Maximum atomic spin moment and gap between filled and empty levels of point defects in crystals that contain oxygen: calculated values

For 10 point defects in crystals that contain oxygen, the maximum atomic spin moment and gap between filled and empty levels were computed at the PBE level with SIESTA. The values are given in the table. Prior to these calculations, the structures were relaxed with r2SCAN.

```
crystal	crystal structure	defect	max. spin moment of an atom (μB)	gap between filled and empty levels (eV)
LaScSi2O7	C2	Si vacancy, cell of 32 atoms	0.9	0.82
WO3	Cmcm	H interstitial, cell of 33 atoms	0.9	0.94
LaYH6O6	P-6	H vacancy (site 2 of 2), cell of 27 atoms	0.8	0.27
ZrHf3O8	Amm2	Nb-doped, cell of 24 atoms	0.8	0.00
ZrHfGe2O8	I-4	Ge vacancy (site 1 of 2), cell of 23 atoms	0.7	0.41
TiO2	P4_2/mnm	P-doped, cell of 24 atoms	0.6	0.67
SiGe3O8	P2/m	Ge vacancy (site 2 of 2), cell of 47 atoms	0.6	0.00
HfSn3O8	Pmmm	Sn vacancy (site 3 of 3), cell of 23 atoms	0.6	0.00
MgZnO2	P-6m2	12.5% N	0.5	0.00
Sc2Ti2O7	C2/m	25% Mg	0.2	0.00
```

Across the table, the maximum atomic spin moment and the gap between filled and empty levels mostly increased together. The tendency did not hold for Nb-doped ZrHf3O8 compared with P-doped TiO2: with a larger maximum atomic spin moment (0.8 μB against 0.6 μB), Nb-doped ZrHf3O8 had a smaller gap between filled and empty levels, 0.00 eV against 0.67 eV.